The values in the table are the minimum direct gap and effective hole mass of 8 crystals of three elements, each calculated with PBEsol in Elk 10.4.9. The structures used here had first been relaxed with LDA.

```
crystal  structure  minimum direct gap (eV)  hole mass (mₑ)
LiICl2        R-3m                     1.95           1.196
ScInN2        R-3m                     2.74           0.402
CsLiO     P6_3/mmc                     1.91           0.766
NaLiO     P6_3/mmc                     3.43           1.448
NaBrF       I4/mmm                     1.00           1.025
MgZnSe2        R3m                     1.70           0.306
Al2SbAs        R3m                     0.49           0.201
NaICl2        R-3m                     2.25           1.309
```

Crystals with a larger effective hole mass mostly had a larger minimum direct gap as well. One exception was LiICl2 compared with ScInN2. Its effective hole mass was larger, at 1.196 mₑ versus 0.402 mₑ, but its minimum direct gap, at 1.95 eV, was smaller than the 2.74 eV of ScInN2. The effective hole mass ranged from 0.201 mₑ for Al2SbAs to 1.448 mₑ for NaLiO.